Table 1 lists the work function and density of states near the Fermi level of 8 films with (11-20) faces, calculated at the v2-sregTM level with VASP. Each structure had been relaxed with r2SCAN before the present calculations.

| crystal | crystal structure | film | work function (eV) | DOS within 0.2 eV of the Fermi level (states/eV per atom) |
|---|---|---|---|---|
| BaAgF6(11-20) | R-3m | 7.5 Å | 7.66 | 0.293 |
| BaRu2O6(11-20) | P-31m | 10.6 Å | 4.96 | 0.513 |
| Ti3Al2Mo(11-20) | P-3m1 | 8.9 Å | 4.64 | 0.975 |
| AgPtBi2(11-20) | P-3m1 | 8.9 Å | 4.34 | 0.477 |
| ScAuSi(11-20) | P-6m2 | 8.4 Å | 4.32 | 0.546 |
| TiSe(11-20) | NiAs type | 5.0 Å | 3.95 | 1.004 |
| TiV2C2(11-20) | R-3m | 10.3 Å | 3.63 | 0.602 |
| SrZrPI(11-20) | R3m | 4.0 Å | 2.72 | 1.034 |

A larger work function mostly goes together with a lower density of states near the Fermi level. One departure from this trend involves Ti3Al2Mo(11-20) and ScAuSi(11-20): although the work function of Ti3Al2Mo(11-20) is larger (4.64 eV versus 4.32 eV), its density of states near the Fermi level, 0.975 states/eV per atom, is higher than that of ScAuSi(11-20), 0.546 states/eV per atom. Of all entries, BaAgF6(11-20) has the largest work function (7.66 eV) and SrZrPI(11-20) the smallest (2.72 eV).